The band gaps of crystals of two elements

For 13 crystals of two elements we have calculated the band gaps with SCAN, using VASP, and the results are collected in the following table. Before these calculations were made, the crystal structures had been relaxed with a different method, r2SCAN+rVV10. We should add that the mean atomic mass does not come from the calculations, since it is fixed by the chemical formula alone.

```
crystal  structure  mean atomic mass (u)  band gap (eV)
VTe2      P6_3/mmc                   102           0.00
VS2       P6_3/mmc                    38           0.00
Ge2C3          R3m                    36           0.00
ReCl6          R-3                    57           0.00
PbS2        P6_3mc                    90           0.23
VSe2      P6_3/mmc                    70           0.26
BP            Fmm2                    21           0.30
Sc2Se3        Pnma                    65           0.46
SnSe          Pnma                    99           0.84
Sb2Se3        Pnma                    96           1.00
GeS           Pnma                    52           1.27
ZrS2        P6_3mc                    52           1.30
SrO         P4/nmm                    52           4.18
```

Comparing the mean atomic mass with the band gap, we find no clear pattern connecting the two for these crystals. In the series VS2 0.00 eV, VSe2 0.26 eV, VTe2 0.00 eV, only one element changes, moving down a group of the periodic table, yet the band gap neither rises nor falls all the way.